I run RPBE calculations in VASP for 12 crystals with the wurtzite structure, and the table shows the resulting density and volume per atom. The column with the mean atomic mass needs no calculation beyond the formula.

```
crystal  density (g/cm³)  mean atomic mass (u)  volume per atom (Å³)
MgTe                3.54                  76.0                 35.59
CdSe                5.10                  95.7                 31.18
GaSb                5.12                  95.7                 31.03
InAs                5.14                  94.9                 30.63
CdS                 4.41                  72.2                 27.23
MgS                 1.97                  28.2                 23.73
GaP                 3.90                  50.3                 21.41
CuCl                3.85                  49.5                 21.34
ZnS                 3.83                  48.7                 21.14
ZnO                 5.26                  40.7                 12.84
SiC                 3.13                  20.0                 10.62
BN                  3.40                  12.4                  6.06
```

On the whole, the mean atomic mass rises with the volume per atom: where the volume per atom is larger, the mean atomic mass tends to be higher too. Compare MgTe with GaSb. The volume per atom is 35.59 Å³ for MgTe and 31.03 Å³ for GaSb. The mean atomic mass is 76.0 u and 95.7 u. So MgTe has the larger volume per atom and yet the lower mean atomic mass. Keep in mind that RPBE tends to give slightly larger volumes than measurements do, and therefore slightly low densities.